This table gives the density, lattice parameter a and lattice parameter b for 8 crystals of space group Pmm2 that contain molybdenum. The values come from calculations with GFN1-xTB, done in tblite. The mean atomic mass follows directly from the formula. No calculation is needed for it.

```
crystal,density (g/cm³),a (Å),mean atomic mass (u),b (Å)
VW2MoS8,6.40,3.21,64.25,11.32
TaWMo2S8,6.55,3.22,67.76,11.42
TaW2MoS8,7.34,3.20,75.09,11.44
W3MoSe4S4,8.40,3.25,90.97,11.81
TiMo3Se8,6.67,3.40,80.62,11.98
TaWMo2Se8,8.62,3.31,99.04,12.00
WMo3Se8,7.74,3.36,91.95,12.13
Ru11Mo,11.54,2.77,100.64,13.17
```

At the top of the range in density stands Ru11Mo, with 11.54 g/cm³. At the bottom stands VW2MoS8, with 6.40 g/cm³. Crystals with a higher mean atomic mass mostly have a higher density as well. There are exceptions. The tendency fails for TiMo3Se8 and TaW2MoS8. Of the two, TiMo3Se8 has the higher mean atomic mass, with 80.62 u against 75.09 u. But the density of TiMo3Se8 is lower: 6.67 g/cm³ against 7.34 g/cm³. TiMo3Se8 has the heavier atoms, yet it is the less dense of the two. The reason is the volume per atom, 20.1 Å³ for TiMo3Se8 and 17.0 Å³ for TaW2MoS8. The extra room more than makes up for the extra mass. If only the 4 crystals that contain sulfur are counted, the mean density is 7.17 g/cm³. The other crystals give a mean of 8.64 g/cm³.